Calculated densities of states near the Fermi level of crystals that contain nickel

With PBE in CP2K 2026.2, the densities of states near the Fermi level were calculated for 12 crystals that contain nickel, and the table collects the results. The geometries come from an earlier relaxation with PBEsol. The column of mean atomic mass is derived from the formula rather than calculated.

| crystal | mean atomic mass (u) | DOS within 0.2 eV of the Fermi level (states/eV per atom) |
|---|---|---|
| CrNiP (P-62m) | 47.2 | 0.806 |
| Ni2Si2Ge (I4/mmm) | 49.2 | 0.464 |
| Al2Ni2CuRu (P-4m2) | 56.0 | 0.849 |
| NbNiSi2Ge2 (C2) | 58.8 | 0.689 |
| Ni2Cu (I4/mmm) | 60.3 | 1.341 |
| NiGe (P2_13) | 65.7 | 0.392 |
| CoNiGe2 (Pmn2_1) | 65.7 | 0.364 |
| Ni2Pd (Immm) | 74.6 | 1.526 |
| NiMo3 (Cu3Au type) | 86.6 | 0.799 |
| TaAlNiRu (P4mm) | 91.9 | 0.840 |
| VNiPt (C2/c) | 101.6 | 0.770 |
| NiPt2Re (P4/mmm) | 158.8 | 1.481 |

No crystal in the table exceeds the density of states near the Fermi level of Ni2Pd (1.526 states/eV per atom), and none falls below that of CoNiGe2 (0.364 states/eV per atom). Across these crystals, the mean atomic mass gives no clear indication of the density of states near the Fermi level. The 4 crystals that contain germanium have a mean density of states near the Fermi level of 0.477 states/eV per atom, the others one of 1.052 states/eV per atom. These calculations say nothing about whether all the crystals can be made. Some of them exist only on paper.